Calculated with PET-OMAD-S in UPET 0.3.1, the elastic constant C33, bulk modulus, formation energy and shear modulus of 10 crystals that contain germanium are collected in the table below.

| crystal | structure | C33 (GPa) | bulk modulus (GPa) | formation energy (eV/atom) | shear modulus (GPa) |
|---|---|---|---|---|---|
| MgAl2GeN4 | I-4 | 258.23 | 176 | -1.054 | 99 |
| Ta6AlGeC4 | P-6m2 | 319.51 | 215 | -0.609 | 111 |
| Pt6Si2Ge | P-62m | 229.51 | 210 | -0.559 | 26 |
| Si4GeCN8 | R3m | 449.36 | 211 | -0.493 | 139 |
| Pt6GeSb | I4mm | 216.52 | 194 | -0.209 | 35 |
| Ge3Te2S | P-3m1 | 75.62 | 57 | -0.128 | 30 |
| Cu2GeSnP4 | I-4 | 107.09 | 84 | -0.029 | 20 |
| Si5GeSnC5 | R3 | 347.71 | 167 | 0.077 | 114 |
| Ge11Pb3 | R3m | 93.29 | 50 | 0.171 | 22 |
| GeSnPb4 | P3m1 | 52.99 | 32 | 0.257 | 10 |

Where bulk modulus is higher, formation energy is usually lower. One exception: Si4GeCN8 has the higher bulk modulus (211 GPa against 176 GPa for MgAl2GeN4), yet its formation energy (-0.493 eV/atom) is higher than that of MgAl2GeN4 (-1.054 eV/atom). Comparing Si5GeSnC5 with Ge3Te2S gives another exception. The bulk modulus is higher for Si5GeSnC5 (167 GPa, compared with 57 GPa for Ge3Te2S), yet the formation energy of Si5GeSnC5 is higher (0.077 eV/atom, compared with -0.128 eV/atom for Ge3Te2S).